Calculated work function, surface energy and density of states near the Fermi level for films with (111) faces

The table lists work function, surface energy and density of states near the Fermi level for 10 films with (111) faces, calculated with PBEsol in VASP.

```
crystal     crystal structure    film  work function (eV)  surface energy (J/m²)  DOS within 0.2 eV of the Fermi level (states/eV per atom)
CoCu3(111)         Cu3Au type   6.1 Å                4.92                  1.808                                                      1.121
Ag(111)                   fcc   7.0 Å                4.54                  0.963                                                      0.301
NiAs2(111)           fluorite  16.7 Å                4.87                  0.734                                                      0.406
NiW3(111)          Cu3Au type   6.7 Å                5.08                  3.101                                                      1.208
Zr3Cd(111)         Cu3Au type   5.1 Å                4.02                  1.681                                                      1.480
NbCo3(111)         Cu3Au type  12.4 Å                4.97                  2.979                                                      1.392
Pt(111)                   fcc  20.5 Å                5.79                  1.879                                                      1.848
CoCu2(111)           fluorite  12.5 Å                4.94                  1.189                                                      1.638
Al3Cu(111)         Cu3Au type  11.2 Å                4.01                  0.928                                                      0.379
Ru(111)                   fcc   4.3 Å                5.17                  2.640                                                      1.420
```

In most cases a larger work function comes with a higher surface energy. Not every pair follows this. For NiAs2(111) the work function is 4.87 eV, for Zr3Cd(111) it is 4.02 eV, yet the surface energy of NiAs2(111), at 0.734 J/m², is lower than the 1.681 J/m² of Zr3Cd(111).